Table of maximum atomic spin moment, formation energy and volume per atom for crystals of space group P6_3/mmc

The table lists the maximum atomic spin moment, formation energy and volume per atom of 8 crystals of space group P6_3/mmc, which we calculate with PBE+U in VASP 6.6.1. The formula alone gives the mean atomic mass, so this column is not a calculated result.

| crystal | mean atomic mass (u) | max. spin moment of an atom (μB) | formation energy (eV/atom) | volume per atom (Å³) |
|---|---|---|---|---|
| Eu2OsRe3 | 175.5 | 6.63 | 0.334 | 19.2 |
| EuMg2Co9 | 60.9 | 6.69 | 0.048 | 13.8 |
| GaInCo4O7 | 40.9 | 2.69 | -1.614 | 12.2 |
| MnZn4InO7 | 41.8 | 3.92 | -1.856 | 12.4 |
| Mn4GaInO7 | 39.7 | 4.57 | -2.020 | 13.4 |
| Cs3MnNi2F9 | 49.5 | 4.67 | -2.757 | 16.5 |
| Ba3V2FeO9 | 47.6 | 3.74 | -2.757 | 13.6 |
| CsFeF3 | 49.1 | 3.80 | -2.766 | 17.0 |

The maximum atomic spin moment ranges from 2.69 μB for GaInCo4O7 to 6.69 μB for EuMg2Co9. We see mean atomic mass and maximum atomic spin moment move together in most rows: a crystal with a higher mean atomic mass usually has a larger maximum atomic spin moment. Ba3V2FeO9 and Mn4GaInO7 go against this tendency. The mean atomic mass of Ba3V2FeO9 is higher (47.6 u against 39.7 u), yet its maximum atomic spin moment is smaller (3.74 μB against 4.57 μB). For the remaining crystals the mean maximum atomic spin moment is 5.45 μB, while for the 4 that contain oxygen it is 3.73 μB.